We calculate the elastic constant C44, volume per atom, bulk modulus and Young's modulus of 11 crystals of two elements with PBE in CP2K and collect the values in the table below.

| crystal | structure | C44 (GPa) | volume per atom (Å³) | bulk modulus (GPa) | Young's modulus (GPa) |
|---|---|---|---|---|---|
| WC | wurtzite | 39.77 | 12.6 | 269.0 | 187 |
| IrSi | P2_13 | 85.95 | 13.5 | 246.2 | 227 |
| NiMo3 | Cu3Au type | 132.38 | 14.6 | 241.0 | 202 |
| Ta3W | P4/mmm | 77.26 | 17.5 | 219.2 | 201 |
| PtSe | rock salt | 12.64 | 18.7 | 131.0 | 92 |
| Ti3Zn | Cu3Au type | 60.76 | 16.3 | 109.5 | 136 |
| YF3 | ReO3 type | 9.59 | 21.0 | 73.0 | 75 |
| CdS | rock salt | 33.46 | 21.0 | 72.3 | 89 |
| ZnS | wurtzite | 27.40 | 20.3 | 69.8 | 84 |
| ZnSe | zinc blende | 36.42 | 23.8 | 56.8 | 70 |
| Bi4As | I4/mmm | 14.11 | 30.2 | 24.5 | 36 |

WC has the highest bulk modulus in the table, 269.0 GPa, and Bi4As the lowest, 24.5 GPa. In most pairs of crystals, the one with the larger volume per atom has the lower bulk modulus. YF3 and ZnS go against this tendency: YF3 has the larger volume per atom (21.0 Å³ against 20.3 Å³), yet its bulk modulus is higher (73.0 GPa against 69.8 GPa).